# Crystals that contain zinc: calculated band gaps

Listed below are 8 crystals that contain zinc together with their band gaps, as calculated with vdW-DF-cx in SIESTA. Before these calculations, all structures were relaxed with PBE. Only the mean atomic mass is not a calculated quantity here. It is determined by the chemical formula.

```
crystal,structure,band gap (eV),mean atomic mass (u)
Zn2CdHgS4,P3m1,0.72,72
ZnCu4,P-6m2,0.00,64
ZnFeSeS,Cm,0.00,58
ZnIn4CdO8,F-43m,0.94,55
ZnGeN2,Pna2_1,1.74,42
MgZn4CdO6,Cm,0.88,41
Mg4ZnS5,C2/m,1.99,32
ZnSiN2,Pna2_1,3.34,30
```

The band gap and the mean atomic mass broadly run against each other: where the band gap is larger, the mean atomic mass is usually lower. One exception is Zn2CdHgS4: its band gap of 0.72 eV is larger than that of ZnFeSeS (0.00 eV), but its mean atomic mass, 72 u, is higher than the 58 u of ZnFeSeS.